Minimum optical phonon frequency, Poisson's ratio and shear modulus for crystals that contain tellurium

The calculations covered 7 crystals that contain tellurium. They were done in the unnamed plane-wave code with PBEsol. The table records the minimum optical phonon frequency, Poisson's ratio and shear modulus for each.

```
crystal     structure  min. optical phonon at Γ (cm⁻¹)  Poisson's ratio  shear modulus (GPa)
Ag2SnTe3       Cmc2_1                            19.80           0.3689                 12.8
Ga3Te4          Fd-3m                            14.65           0.3986                 10.7
BaCuTe2        P4/nmm                            29.76           0.3227                 16.4
Sr3TeO6           R-3                            92.51           0.3190                 41.9
Sn5PbTe6         C2/m                            32.63           0.2359                 29.9
CdTe         wurtzite                            27.20           0.3502                 13.7
Al2CuAgTe4      I-42m                            45.55           0.3322                 20.5
```

Of all the crystals, Ga3Te4 reached the highest Poisson's ratio: 0.3986. Sn5PbTe6 had the lowest Poisson's ratio: 0.2359. A higher shear modulus generally went with a lower Poisson's ratio. This was a tendency, not a strict rule. An exception appeared with Sr3TeO6. Its shear modulus of 41.9 GPa exceeded the 29.9 GPa of Sn5PbTe6. Its Poisson's ratio of 0.3190 was nonetheless higher than that of Sn5PbTe6, which was 0.2359.